### Calculated mean nearest-neighbour distance, formation energy and band gap for crystals that contain lithium

For this exercise we calculated the mean nearest-neighbour distance, formation energy and band gap of 9 crystals that contain lithium with LDA, using SIESTA 5.4.2, and collected the results in the table.

| crystal | structure | mean nearest-neighbour distance (Å) | formation energy (eV/atom) | band gap (eV) |
|---|---|---|---|---|
| LiTaO3 | R-3c | 1.94 | -3.14 | 3.242 |
| LiAlSe2 | I-42d | 2.41 | -1.12 | 2.954 |
| LiS | P6_3/mmc | 2.36 | -1.12 | 0.820 |
| Li3ZnPt3Sn | Pmm2 | 2.64 | -0.48 | 0.000 |
| LiTeH | Pmc2_1 | 2.05 | -0.47 | 1.604 |
| Li2As3 | C2/m | 2.46 | -0.26 | 0.482 |
| LiInAuSn | F-43m | 2.93 | -0.23 | 0.000 |
| LiAl | Fd-3m | 2.71 | -0.21 | 0.000 |
| LiAu2N | P4/mmm | 2.01 | 0.16 | 0.000 |

Compare the band gap with the formation energy: where the first is larger, the second is usually lower. Li2As3 and Li3ZnPt3Sn go against this. The band gap is larger for Li2As3 (0.482 eV) than for Li3ZnPt3Sn (0.000 eV), whereas the formation energy of Li2As3, -0.26 eV/atom, is higher than that of Li3ZnPt3Sn, -0.48 eV/atom.